Calculations with the unnamed plane-wave code at the r2SCAN level furnish the work function, mean nearest-neighbour distance and density of states near the Fermi level of the 8 films that contain niobium collected in the following table.

| crystal | crystal structure | film | work function (eV) | mean nearest-neighbour distance (Å) | DOS within 0.2 eV of the Fermi level (states/eV per atom) |
|---|---|---|---|---|---|
| Nb4WMo5(110) | P4/mmm | 6.8 Å | 4.6 | 2.72 | 1.11 |
| Nb4Sn3(101) | I4/mmm | 3.5 Å | 3.7 | 2.71 | 0.89 |
| TaNb5N6(10-10) | P-62m | 4.4 Å | 3.8 | 2.11 | 0.77 |
| Nb2Al3Ni(10-10) | P6_3/mmc | 4.4 Å | 4.1 | 2.51 | 0.76 |
| Ta2NbSi2Ge4(001) | – | 13 Å, Ge at the surface | 4.4 | 2.62 | 0.64 |
| NbC(10-10) | NiAs type | 21.6 Å | 3.5 | 2.22 | 0.43 |
| TiTaNb2C4(110) | P4mm | 11.1 Å | 3.6 | 2.14 | 0.39 |
| LiNb2O5(010) | Pmmn | 12.1 Å | 3.1 | 1.89 | 0.23 |

A larger mean nearest-neighbour distance tends to accompany a higher density of states near the Fermi level in this table. Compare Ta2NbSi2Ge4(001) with TaNb5N6(10-10): the mean nearest-neighbour distance is larger for Ta2NbSi2Ge4(001) (2.62 Å, against 2.11 Å), whereas the density of states near the Fermi level is lower (0.64 states/eV per atom, against 0.77 states/eV per atom).